This table holds band gap and formation energy for 14 crystals of space group P6_3mc. The calculations used rev-vdW-DF2 as implemented in Quantum ESPRESSO. The mean atomic mass is not a calculated result. It follows from the formula.

<table>
<tr><th>crystal</th><th>mean atomic mass (u)</th><th>band gap (eV)</th><th>formation energy (eV/atom)</th></tr>
<tr><td>GePb3C2</td><td>119.71</td><td>0.0</td><td>1.180</td></tr>
<tr><td>GeSn4C3</td><td>72.94</td><td>0.0</td><td>0.754</td></tr>
<tr><td>Si3GeC2</td><td>30.15</td><td>0.0</td><td>0.127</td></tr>
<tr><td>Si4GeC3</td><td>27.63</td><td>0.0</td><td>0.027</td></tr>
<tr><td>ReTeS</td><td>115.29</td><td>0.0</td><td>-0.065</td></tr>
<tr><td>SnTe2</td><td>124.64</td><td>0.0</td><td>-0.118</td></tr>
<tr><td>MoPI</td><td>84.61</td><td>0.0</td><td>-0.119</td></tr>
<tr><td>ReSeS</td><td>99.08</td><td>0.0</td><td>-0.256</td></tr>
<tr><td>GaInSeS</td><td>73.89</td><td>0.6</td><td>-0.575</td></tr>
<tr><td>PbS</td><td>119.63</td><td>0.2</td><td>-0.598</td></tr>
<tr><td>ZnIn2S4</td><td>60.47</td><td>0.1</td><td>-0.672</td></tr>
<tr><td>WSeS</td><td>98.29</td><td>0.9</td><td>-0.754</td></tr>
<tr><td>MgIn2S4</td><td>54.60</td><td>0.5</td><td>-0.861</td></tr>
<tr><td>LaTeCl</td><td>100.65</td><td>2.1</td><td>-1.961</td></tr>
</table>

Crystals with a higher formation energy mostly have a smaller band gap. Compare GaInSeS and ZnIn2S4. GaInSeS has a higher formation energy (-0.575 eV/atom, against -0.672 eV/atom for ZnIn2S4), but a larger band gap (0.6 eV, against 0.1 eV).